We report the densities of states near the Fermi level of 14 crystals that contain arsenic, calculated at the PBE level with GPAW. Geometry relaxation had been carried out with PBEsol before these calculations. No calculation enters the mean atomic mass, which is fixed by the formula. Some of these crystals exist only on paper, and calculations of this type cannot tell whether all of them can be made.

```
crystal             mean atomic mass (u)  DOS within 0.2 eV of the Fermi level (states/eV per atom)
Li2AsCl (P-6m2)                     31.1                                                      0.093
LiCu4As2P (P4/mmm)                  55.2                                                      0.501
Co2AsP (P-6m2)                      55.9                                                      0.584
Fe2As (P4/nmm)                      62.2                                                      0.977
MnCoAs (Pmm2)                       62.9                                                      0.623
ScV3As5 (P-62m)                     63.6                                                      0.804
ZrCuSiAs (P4/nmm)                   64.4                                                      0.183
CsFe2SiAs (I4mm)                    69.5                                                      0.757
InCd2AsO2 (I4/mmm)                  74.4                                                      0.118
VInAs (C2)                          80.2                                                      0.607
GaSb3As4 (P3m1)                     91.8                                                      0.319
GaIn2SbAs2 (P3m1)                   95.2                                                      0.070
Ta2AsP (Imm2)                      116.9                                                      0.133
TaAs (wurtzite)                    127.9                                                      1.150
```

Across these crystals, mean atomic mass does not follow density of states near the Fermi level in any evident way. Among all entries, TaAs has the highest density of states near the Fermi level at 1.150 states/eV per atom, while GaIn2SbAs2 has the lowest at 0.070 states/eV per atom.